**Crystals with the fluorite structure and their calculated density and lattice parameter a**

For 13 crystals with the fluorite structure we calculated the density and lattice parameter a with PET-OMAD-S in UPET, and the table collects the results. The mean atomic mass is not a calculated result. It follows directly from the formula.

```
crystal  density (g/cm³)  a (Å)  mean atomic mass (u)
GeSn2                6.4  6.853                 103.3
CaBr2                3.8  7.042                  66.6
CaF2                 3.3  5.419                  26.0
PdSi2                5.7  5.754                  54.2
LiAl2                2.0  5.914                  20.3
CuSn2                7.7  6.386                 100.3
AuSn2                9.7  6.678                 144.8
CoMo2                9.1  5.679                  83.6
MoSi2                5.2  5.789                  50.7
LaH2                 5.4  5.593                  47.0
CaCl2                2.5  6.622                  37.0
PbCl2                5.6  6.925                  92.7
LuH2                 9.6  4.970                  59.0
```

As a rough pattern, crystals with a higher density also tend to have a higher mean atomic mass, though not every pair follows it. LuH2 and GeSn2 go against the trend. LuH2 has the higher density of the two (9.6 g/cm³ versus 6.4 g/cm³), but its mean atomic mass of 59.0 u is lower than the 103.3 u we get for GeSn2.

The volume per atom of GeSn2 is 26.82 Å³, against 10.23 Å³ for LuH2. That is why GeSn2 is less dense even though its atoms are heavier, since density is mean atomic mass divided by volume per atom. AuSn2 and LuH2 have nearly the same density, 9.7 g/cm³ and 9.6 g/cm³, but their mean atomic mass differs clearly: 144.8 u against 59.0 u.